**Distance to the site's neighbours, maximum gap near the Fermi level and maximum atomic spin moment across point defects in crystals that contain sulfur**

The table lists the distance to the site's neighbours, maximum gap near the Fermi level and maximum atomic spin moment of 8 point defects in crystals that contain sulfur, calculated with r2SCAN+D3(BJ) in the unnamed code.

```
crystal  crystal structure                      defect  mean distance to neighbours (Å)  max. gap near the Fermi level (eV)  max. spin moment of an atom (μB)
SiS2                P2_1/c   B-doped, cell of 36 atoms                           1.9317                                3.06                               0.2
GeS2              P4_2/nmc  In-doped, cell of 54 atoms                           2.4459                                1.46                               0.1
CdS               wurtzite  Cu-doped, cell of 36 atoms                           2.3074                                1.33                               0.4
CuCSN                  R3m                    6.25% Cd                           2.2683                                1.33                               0.2
Ga2TeS2             I4_1md  Sb-doped, cell of 40 atoms                           2.6198                                1.14                               0.4
AlS                 P6_3mc  Sb-doped, cell of 48 atoms                           2.5719                                0.61                               0.2
Bi2Te2S               R-3m  Si-doped, cell of 35 atoms                           2.9719                                0.23                               0.3
In2S3                 R-3c  As-doped, cell of 30 atoms                           2.7139                                0.20                               0.4
```

A larger distance to the site's neighbours usually goes with a smaller maximum gap near the Fermi level in this set. In-doped GeS2 and CuCSN with 6.25% Cd go the other way. In-doped GeS2 has the larger distance to the site's neighbours, 2.4459 Å against 2.2683 Å, and still its maximum gap near the Fermi level is larger, 1.46 eV against 1.33 eV.